### Maximum atomic spin moment and gap between filled and empty levels of point defects in crystals that contain tantalum

Unnamed-code calculations with HISS gave the maximum atomic spin moment and gap between filled and empty levels of the 6 point defects in crystals that contain tantalum tabulated below.

```
crystal    crystal structure                      defect  max. spin moment of an atom (μB)  gap between filled and empty levels (eV)
Ta2O5                   Pmmn                       5% As                              0.47                                       2.1
YTaO4                   P2/c  Sr-doped, cell of 24 atoms                              0.25                                       0.0
GdTaO4                  C2/c  Cl-doped, cell of 24 atoms                              6.93                                       2.4
Ba2LaTaO6                R-3   P-doped, cell of 30 atoms                              0.55                                       1.2
Ta2VO6              P4_2/mnm   S-doped, cell of 36 atoms                              2.45                                       2.2
TaGaO4                  P2/c   P-doped, cell of 24 atoms                              0.19                                       1.6
```

The maximum atomic spin moment is largest for Cl-doped GdTaO4 and smallest for P-doped TaGaO4, at 6.93 μB and 0.19 μB. Crystals with a larger maximum atomic spin moment mostly have a larger gap between filled and empty levels. The tendency fails for Sr-doped YTaO4 compared with P-doped TaGaO4: maximum atomic spin moment 0.25 μB against 0.19 μB, yet gap between filled and empty levels 0.0 eV against 1.6 eV, so its gap between filled and empty levels is smaller despite its larger maximum atomic spin moment.